This table holds calculated volume per atom and formation energy for 15 crystals that contain titanium. The method is PET-OMat-S, the program UPET 0.3.1.

```json
[
  {"crystal": "TiNb5 (P2/m)", "volume per atom (Å³)": 18.11, "formation energy (eV/atom)": 0.0073},
  {"crystal": "TiTaC2 (R3m)", "volume per atom (Å³)": 13.72, "formation energy (eV/atom)": -0.1913},
  {"crystal": "TiNiPd2Ge2 (P-6m2)", "volume per atom (Å³)": 14.78, "formation energy (eV/atom)": -0.3530},
  {"crystal": "TiTa3 (Fm-3m)", "volume per atom (Å³)": 17.98, "formation energy (eV/atom)": 0.0510},
  {"crystal": "HfTi5Si4 (P4/m)", "volume per atom (Å³)": 15.76, "formation energy (eV/atom)": -0.7530},
  {"crystal": "Ti3VSi4 (Pmmm)", "volume per atom (Å³)": 14.24, "formation energy (eV/atom)": -0.4728},
  {"crystal": "TiAl8Cu3 (C222)", "volume per atom (Å³)": 16.03, "formation energy (eV/atom)": -0.0516},
  {"crystal": "TiCr3Al2C2 (P3m1)", "volume per atom (Å³)": 11.78, "formation energy (eV/atom)": -0.3382},
  {"crystal": "Ti2TaGe3 (P2/c)", "volume per atom (Å³)": 16.90, "formation energy (eV/atom)": -0.2545},
  {"crystal": "HfTiCN (R3m)", "volume per atom (Å³)": 11.06, "formation energy (eV/atom)": -1.3881},
  {"crystal": "TiVSi2Ge2 (C2)", "volume per atom (Å³)": 14.46, "formation energy (eV/atom)": -0.3714},
  {"crystal": "HfTi2V2Si3 (Pmmm)", "volume per atom (Å³)": 14.89, "formation energy (eV/atom)": -0.3925},
  {"crystal": "Ti4AlCoN2 (P-6m2)", "volume per atom (Å³)": 12.48, "formation energy (eV/atom)": -1.0863},
  {"crystal": "HfTi2VN4 (P2/m)", "volume per atom (Å³)": 10.01, "formation energy (eV/atom)": -1.5747},
  {"crystal": "TiAl3 (Pmm2)", "volume per atom (Å³)": 16.27, "formation energy (eV/atom)": -0.2448}
]
```

The formation energy mostly rises with the volume per atom: a larger volume per atom tends to mean a higher formation energy. Against this tendency, HfTi5Si4 has a larger volume per atom than TiTaC2 (15.76 Å³ against 13.72 Å³) and yet a lower formation energy (-0.7530 eV/atom against -0.1913 eV/atom).